The table below lists the mean nearest-neighbour distance and longitudinal speed of sound of 7 crystals of three elements, calculated with PBE in VASP.

| crystal | mean nearest-neighbour distance (Å) | longitudinal speed of sound (km/s) |
|---|---|---|
| LiCuO (Cmme) | 1.8403 | 4.6 |
| RbCdCl3 (cubic perovskite) | 2.8599 | 3.7 |
| HfPtSi (half-Heusler) | 2.6398 | 4.6 |
| Rb2SeBr6 (Fm-3m) | 2.8803 | 2.1 |
| NiPtW2 (Pmmm) | 2.6278 | 4.8 |
| BeAl2Ni3 (P-3m1) | 2.3999 | 6.4 |
| Na4Br3F (Pm-3m) | 2.9132 | 3.6 |

On the whole, the longitudinal speed of sound runs against the mean nearest-neighbour distance: where the mean nearest-neighbour distance is larger, the longitudinal speed of sound is usually lower. This does not hold for NiPtW2 and LiCuO. Although the mean nearest-neighbour distance of NiPtW2 is larger (2.6278 Å compared with 1.8403 Å), its longitudinal speed of sound is higher (4.8 km/s compared with 4.6 km/s).